Crystals that contain gallium and their calculated minimum optical phonon frequency and maximum zone-centre phonon frequency without LO shift

The table lists the minimum optical phonon frequency and maximum zone-centre phonon frequency without LO shift of 12 crystals that contain gallium, as calculated with PET-OMat-S in UPET 0.3.1.

```
crystal,min. optical phonon at Γ (cm⁻¹),"max. phonon at Γ, no LO shift (cm⁻¹)"
AlGaCo2 (P4/mmm),184,348.1
Mn2GaAgSe4 (I-42m),43,226.6
GaInSb2 (P-4m2),41,191.2
AlGa4InAs6 (Cm),41,333.7
Ga5As4P (I-4),86,332.2
GaInN2 (Cm),90,639.3
Al2GaBSbAs5 (R3m),15,589.0
GaCu6Bi (Pmm2),53,224.7
Ga3Sn (Cm),55,212.4
AlGa2Sb2N (Imm2),24,727.0
SrScGa8 (C2/m),41,236.7
GaIn3Sb3As (Cm),32,218.8
```

Of all entries, the minimum optical phonon frequency is highest for AlGaCo2 (184 cm⁻¹) and lowest for Al2GaBSbAs5 (15 cm⁻¹). For these crystals, the minimum optical phonon frequency cannot be judged from the maximum zone-centre phonon frequency without LO shift, as no clear trend is seen. Averaged over the 4 crystals that contain antimony, the minimum optical phonon frequency is 28 cm⁻¹. For the other crystals the average is 74 cm⁻¹.